**Table of minimum optical phonon frequency and Young's modulus for crystals of space group Pmm2**

The table lists minimum optical phonon frequency and Young's modulus for 9 crystals of space group Pmm2, calculated at the MACE-MPA-0 level with MACE 0.3.16.

```
crystal     min. optical phonon at Γ (cm⁻¹)  Young's modulus (GPa)
HfAg5Sn2                               41.9                  44.97
KLaHf2O6                               42.7                 199.09
Ni6Sn2BiSb                             47.6                 121.54
AgPt2IrMo4                             59.0                 282.30
GaB3SbAs3                              80.0                 121.91
MnNi6Pt                               105.0                 203.66
FeNi2Ir                               109.7                 292.01
FeNi2Rh                               126.7                 252.61
CrW2MoC4                              137.5                 479.29
```

The minimum optical phonon frequency of CrW2MoC4, 137.5 cm⁻¹, is the highest minimum optical phonon frequency listed, while that of HfAg5Sn2, 41.9 cm⁻¹, is the lowest minimum optical phonon frequency. In general, the Young's modulus is higher where the minimum optical phonon frequency is higher. Compare MnNi6Pt with AgPt2IrMo4: the minimum optical phonon frequency is 105.0 cm⁻¹ against 59.0 cm⁻¹, while the Young's modulus is 203.66 GPa against 282.30 GPa, so the Young's modulus of MnNi6Pt is lower despite its higher minimum optical phonon frequency.